For 13 crystals of space group P3m1, the table gives the density, mean nearest-neighbour distance and density of states near the Fermi level as obtained from PBEsol calculations carried out with VASP. The mean atomic mass in the table is not a result of the calculations but follows directly from the chemical formula.

```
crystal     density (g/cm³)  mean nearest-neighbour distance (Å)  DOS within 0.2 eV of the Fermi level (states/eV per atom)  mean atomic mass (u)
InBP2                  4.40                                2.123                                                      0.141                    47
NbSi4Ge2C3             4.70                                2.082                                                      0.386                    39
SiSn2C5                5.54                                1.770                                                      0.241                    41
InAuSe2                7.08                                2.577                                                      0.181                   117
Al3NiCuPt              8.48                                2.520                                                      0.251                    66
TiPb2C3                8.57                                2.023                                                      0.559                    83
Al6Pt3Rh               9.00                                2.509                                                      0.262                    85
TaNb2VN4               9.71                                2.166                                                      0.138                    59
TiNbWN3               10.23                                2.123                                                      0.419                    61
TaCoNi3Ge             11.31                                2.401                                                      0.728                    81
Hf2NbC2N              11.67                                2.240                                                      0.263                    81
In2Co2NiAu            11.68                                2.615                                                      0.859                   101
Ta2Mo2CN3             12.17                                2.184                                                      0.314                    76
```

The largest mean nearest-neighbour distance in the table belongs to In2Co2NiAu (2.615 Å), the smallest to SiSn2C5 (1.770 Å). As a rule, though not always, a crystal with a larger mean nearest-neighbour distance also has a higher mean atomic mass. Al3NiCuPt and TiPb2C3 show that the rule can fail. The mean nearest-neighbour distance is larger for Al3NiCuPt (2.520 Å) than for TiPb2C3 (2.023 Å), whereas the mean atomic mass is lower for Al3NiCuPt (66 u) than for TiPb2C3 (83 u).